## Table of computed Drude plasma energy, volume per atom and basal-plane product of resistivity and mean free path for crystals that contain platinum

We compute the Drude plasma energy, volume per atom and basal-plane product of resistivity and mean free path of 8 crystals that contain platinum with r2SCAN, using the unnamed code, and collect the results in the table below.

\begin{tabular}{lrrrr}
\hline
crystal & structure & Drude plasma energy (eV) & volume per atom (Å³) & basal-plane product of resistivity and mean free path (×10⁻¹⁶ Ω m²) \\
\hline
Cu3Pt2 & P-3m1 & 3.9 & 14.991 & 19.80 \\
AuPt & P4/nmm & 5.9 & 16.360 & 7.46 \\
Ta2PtRu & I4/mmm & 6.2 & 15.917 & 7.13 \\
Au3Pt & I4/mmm & 6.9 & 16.915 & 11.78 \\
Pt2Sn & I4/mmm & 7.6 & 19.275 & 10.99 \\
PtRu & P4/nmm & 7.6 & 14.393 & 4.57 \\
PtRhIr2 & P4mm & 7.8 & 14.358 & 4.34 \\
Pt2Rh & I4/mmm & 8.1 & 14.771 & 3.43 \\
\hline
\end{tabular}

The volume per atom and the basal-plane product of resistivity and mean free path follow a common trend: where the volume per atom is larger, the basal-plane product of resistivity and mean free path is usually larger too. Compared with Cu3Pt2, AuPt has a larger volume per atom (16.360 Å³ against 14.991 Å³), yet a smaller basal-plane product of resistivity and mean free path (7.46 ×10⁻¹⁶ Ω m² against 19.80 ×10⁻¹⁶ Ω m²), contrary to the trend.